Films with (001) faces: work function and density of states near the Fermi level

Here we look at 11 films with (001) faces. For each one, LDA calculations in SIESTA gave the work function and density of states near the Fermi level shown in the table. The structures themselves were relaxed with PBE, not with the method used for the values.

| crystal | crystal structure | film | work function (eV) | DOS within 0.2 eV of the Fermi level (states/eV per atom) |
|---|---|---|---|---|
| NiSi(001) | Pnma | 5.6 Å | 4.385 | 0.616 |
| TiNbN2(001) | I4_1/amd | 8.7 Å | 3.239 | 0.504 |
| Sc2AlAs3(001) | Immm | 17.2 Å | 4.191 | 0.183 |
| ZrC(001) | rock salt | 7.1 Å | 3.965 | 0.190 |
| Ni3Pt(001) | C2/c | 5.5 Å | 5.239 | 1.742 |
| Ti6CN5(001) | Cmmm | 19.2 Å | 3.201 | 0.376 |
| NiPd2RuGe2(001) | P-4m2 | 6.5 Å | 4.862 | 1.207 |
| ZrTe(001) | Pnma | 7.0 Å | 4.039 | 0.898 |
| TaW2Si6(001) | Fmmm | 6.9 Å | 4.627 | 0.554 |
| Cu4Pt(001) | Immm | 19.7 Å | 4.407 | 0.387 |
| Pt4Ir(001) | I4/m | 7.9 Å | 5.915 | 1.604 |

As a rule, the higher the density of states near the Fermi level, the larger the work function, though not without exceptions. An exception is TiNbN2(001): its density of states near the Fermi level is higher than that of Sc2AlAs3(001) (0.504 states/eV per atom against 0.183 states/eV per atom), yet its work function is smaller (3.239 eV against 4.191 eV). Likewise, ZrTe(001) has a higher density of states near the Fermi level than Cu4Pt(001) (0.898 states/eV per atom and 0.387 states/eV per atom), while its work function is smaller (4.039 eV and 4.407 eV). Among these crystals, Sc2AlAs3(001) has the lowest density of states near the Fermi level (0.183 states/eV per atom) and Ni3Pt(001) the highest (1.742 states/eV per atom).